Below are 9 crystals of space group R-3m. For each one the table gives the elastic constant C11 and Young's modulus, as calculated with SevenNet-l3i5 in SevenNet.

| crystal | C11 (GPa) | Young's modulus (GPa) |
|---|---|---|
| ZrHf3N4 | 416 | 314.7 |
| MgZn3Si4N8 | 507 | 214.8 |
| AlCuO2 | 277 | 190.2 |
| MgPtO2 | 144 | 127.9 |
| CdPbSe2 | 83 | 56.1 |
| CoPtSi2Ge2 | 150 | 52.9 |
| AlCuSe2 | 81 | 49.0 |
| Sn2CO | 176 | 43.3 |
| CoPdSi2Ge2 | 127 | 41.4 |

A higher Young's modulus mostly comes with a higher elastic constant C11 in this table, though not in every case. Counterexample: CdPbSe2, Young's modulus 56.1 GPa, elastic constant C11 83 GPa, against Sn2CO, Young's modulus 43.3 GPa, elastic constant C11 176 GPa. The Young's modulus is higher for CdPbSe2, the elastic constant C11 lower. Of all entries, MgZn3Si4N8 has the highest elastic constant C11 at 507 GPa, and AlCuSe2 has the lowest elastic constant C11 at 81 GPa. Whether every one of these crystals can be synthesised is not something these calculations answer, and a few are purely hypothetical.